### Elastic constant C11 and Young's modulus of crystals of space group Fd-3m

Below are 13 crystals of space group Fd-3m. For each, the table gives elastic constant C11 and Young's modulus, calculated with MACE-MPA-0 in MACE 0.3.16.

| crystal | C11 (GPa) | Young's modulus (GPa) |
|---|---|---|
| Lu2Hf2O7 | 359.11 | 265.99 |
| Si2Bi2O7 | 339.99 | 228.62 |
| Sn2As2O7 | 293.51 | 188.60 |
| Cd2As2O7 | 291.36 | 227.30 |
| Ta2Zn2O7 | 258.70 | 183.46 |
| Ta2Ge2O7 | 237.46 | 202.42 |
| Zr3N4 | 230.91 | 164.36 |
| Cd2Bi2O7 | 179.36 | 134.92 |
| KTe2O6 | 159.63 | 124.95 |
| Co3Se4 | 152.57 | 99.43 |
| NaTe2O6 | 138.11 | 124.56 |
| KFe2S6 | 54.05 | 23.60 |
| CsAlS2 | 41.02 | 27.73 |

Lu2Hf2O7 has the highest Young's modulus in the table, at 265.99 GPa. KFe2S6 has the lowest Young's modulus, at 23.60 GPa. In most cases, the elastic constant C11 is higher when the Young's modulus is higher. This is a tendency, not a law. One exception is Cd2As2O7 compared with Sn2As2O7. The Young's modulus of Cd2As2O7 is higher (227.30 GPa against 188.60 GPa). Its elastic constant C11, 291.36 GPa, is still lower than the 293.51 GPa of Sn2As2O7. Group the crystals by whether they contain oxygen. There are 9 that do, with a mean Young's modulus of 186.76 GPa. The others have a mean of 78.78 GPa.